### Density and volume per atom of crystals that contain silicon

Below are the density and volume per atom of 7 crystals that contain silicon. None of these numbers are measured. They come from MACE-MPA-0 calculations done in MACE. Keep in mind that the average atomic mass is simply worked out from the formula and involves no calculation of the crystal.

```
crystal	structure	density (g/cm³)	mean atomic mass (u)	volume per atom (Å³)
Hf2CoIr3Si4	C222	12.20	110	15.038
Mg2SiPb	P6_3/mmc	4.58	71	25.727
SiGe5	P3m1	4.75	65	22.789
Co8Si3Ge	Pm	8.01	52	10.859
SiGe5SnC5	Pm	5.43	48	14.523
MgAg2SiO4	I-4	5.06	42	13.624
Si2GeC3	P6_3mc	4.10	27	11.136
```

In most cases, a crystal whose mean atomic mass is higher also has a volume per atom that is larger. An example that does not fit is Co8Si3Ge against MgAg2SiO4: 52 u against 42 u in mean atomic mass, but 10.859 Å³ against 13.624 Å³ in volume per atom, so the volume per atom of Co8Si3Ge is smaller. Mg2SiPb has the largest volume per atom, at 25.727 Å³, while Co8Si3Ge has the smallest, at 10.859 Å³. One caveat: whether all of these crystals can be made is not something this kind of calculation answers, and some exist only on paper.